## Calculated effective electron mass and band gap of crystals of three elements

We ran PBEsol calculations in GPAW for 16 crystals of three elements. The table shows the resulting effective electron mass and band gap. Before the calculations, the structures were relaxed with r2SCAN.

```
crystal,structure,electron mass (mₑ),band gap (eV)
AlGa2As3,Cc,0.06,0.92
BeCd2Se3,Cc,0.11,1.17
ZnCd3S4,Pm,0.13,1.13
TlPbI3,cubic perovskite,0.16,1.27
ScInN2,P3m1,0.19,1.38
Mg4TeSe3,P-43m,0.21,1.98
Mg2Zn3O5,Imm2,0.24,1.36
PbZrO3,cubic perovskite,0.27,2.26
Al2B3Sb5,C2,0.30,0.65
HfSiC2,P6_3mc,0.31,1.05
B4AsP3,Cm,0.33,1.03
Tl2TeS4,I4/m,0.33,0.81
Y2Mg3As4,P-43m,0.43,1.25
ZnPbSe2,Pmn2_1,0.45,1.14
CdCO3,R-3c,0.58,2.71
KPbBr3,Pnma,0.60,3.16
```

Across the table, the effective electron mass ranges from 0.06 mₑ for AlGa2As3 to 0.60 mₑ for KPbBr3. In this set, the band gap does not follow the effective electron mass in any clear way.